w2dynamics was used with PBEsol+DMFT to calculate the maximum instantaneous d-shell moment, band gap and maximum lasting d-shell moment of the 15 crystals that contain nickel tabulated below. The crystal structures had been relaxed beforehand with HSE06, not with the method used for these calculations. The calculations assume a paramagnet at 600 K.

| crystal | structure | max. instantaneous moment of a d shell (μB) | band gap (eV) | max. lasting moment of a d shell (μB) |
|---|---|---|---|---|
| SrNiO3 | P6_3mc | 1.18 | 2.0 | 0.00 |
| MgNiO3 | R-3 | 1.17 | 1.7 | 0.02 |
| TiNiGe | half-Heusler | 1.61 | 0.5 | 0.02 |
| ZrNiGe | half-Heusler | 1.01 | 0.6 | 0.02 |
| La2NiS4 | I4/mmm | 1.10 | 0.0 | 0.54 |
| La2NiSe4 | I4/mmm | 1.08 | 0.0 | 0.55 |
| CaNiO2 | Cmcm | 1.87 | 1.9 | 1.79 |
| Lu2NiO4 | I4/mmm | 1.86 | 1.4 | 1.79 |
| Y2NiO4 | I4/mmm | 1.86 | 1.1 | 1.80 |
| BaY2NiO5 | Immm | 1.89 | 2.5 | 1.84 |
| NiWO4 | P2/c | 1.90 | 3.4 | 1.85 |
| NiMoO4 | Cmcm | 1.90 | 3.6 | 1.85 |
| ZrNiO3 | R-3 | 1.92 | 4.5 | 1.88 |
| Mg2NiO3 | Immm | 1.91 | 5.4 | 1.88 |
| Sr3NiO4 | Pm-3m | 1.96 | 3.4 | 1.94 |

At 1.96 μB, the maximum instantaneous d-shell moment of Sr3NiO4 is the largest in the table, whereas that of ZrNiGe, at 1.01 μB, is the smallest. In most cases, the entries with a larger maximum instantaneous d-shell moment are also those with a larger maximum lasting d-shell moment. The trend does not hold for SrNiO3 and La2NiSe4. Although SrNiO3 has the larger maximum instantaneous d-shell moment of the two (1.18 μB versus 1.08 μB), its maximum lasting d-shell moment of 0.00 μB is smaller than that of La2NiSe4 (0.55 μB). Splitting the table, the 11 crystals that contain oxygen average 1.77 μB in maximum instantaneous d-shell moment, and the remainder 1.20 μB.